Using r2SCAN as implemented in the unnamed plane-wave code, we computed the band gap and volume per atom of 9 crystals that contain boron. The table below summarizes these values.

```
crystal         band gap (eV)  volume per atom (Å³)
BN (P3m1)                 5.7                  5.97
AlB2N3 (I-4m2)            3.8                  7.28
B3AsN2 (I-4m2)            1.2                  8.17
BH12C3N (R3m)             6.8                  8.17
YbB2 (P6/mmm)             0.0                 11.54
AlB2P3 (P3m1)             0.5                 14.45
ZrB (P6_3/mmc)            0.0                 14.83
BAs (P-6m2)               0.8                 19.61
Al3BSb4 (Cm)              0.4                 26.46
```

There is a broad tendency for the band gap to be smaller in crystals whose volume per atom is larger. Compare BAs with YbB2. The volume per atom is larger for BAs (19.61 Å³ against 11.54 Å³), but the band gap of BAs is larger (0.8 eV against 0.0 eV).